### A look at the change in volume per atom and distance to the site's neighbours of point defects in crystals that contain zinc

I ran LDA calculations in the unnamed code for 13 point defects in crystals that contain zinc, and the table collects the resulting change in volume per atom and distance to the site's neighbours.

```
crystal        crystal structure                      defect  change in volume (%)  mean distance to neighbours (Å)
Zn3BeCd4Te8                   Pm  Cu-doped, cell of 32 atoms                  -1.2                             2.53
ZnCdSe2                     P3m1   S-doped, cell of 36 atoms                  -0.8                             2.40
Zn3CuO4                     C2/m                    8.33% Fe                  -0.5                             1.98
MnZnS2                    P4/mmm  Cu-doped, cell of 32 atoms                  -0.4                             2.48
ZnBi                        Pbca                    6.25% Pb                  -0.3                             2.79
ZnCdTeSe                     R3m  Ag-doped, cell of 28 atoms                  -0.2                             2.64
Zn5CdO6                     P3m1                       5% Mg                   0.1                             1.95
Mg2ZnCd2HgTe6                 C2  In-doped, cell of 36 atoms                   1.0                             2.82
ZnHg2Te3                    Imm2  Al-doped, cell of 30 atoms                   1.1                             2.64
ZnO                     wurtzite   F-doped, cell of 36 atoms                   1.6                             2.13
VZn3                  Cu3Au type  In-doped, cell of 32 atoms                   1.8                             2.70
ZnCu2GeSe4                   I-4                      25% Mn                   2.4                             2.39
InGaZnO4                     R3m  Hg-doped, cell of 28 atoms                   3.4                             2.12
```

In this table I find no clear connection between the change in volume per atom and the distance to the site's neighbours. Hg-doped InGaZnO4 has the largest change in volume per atom here (3.4 %), while Cu-doped Zn3BeCd4Te8 sits at the other end with -1.2 %. The 5 crystals that contain cadmium average -0.2 % in change in volume per atom. The remaining ones average 1.1 %.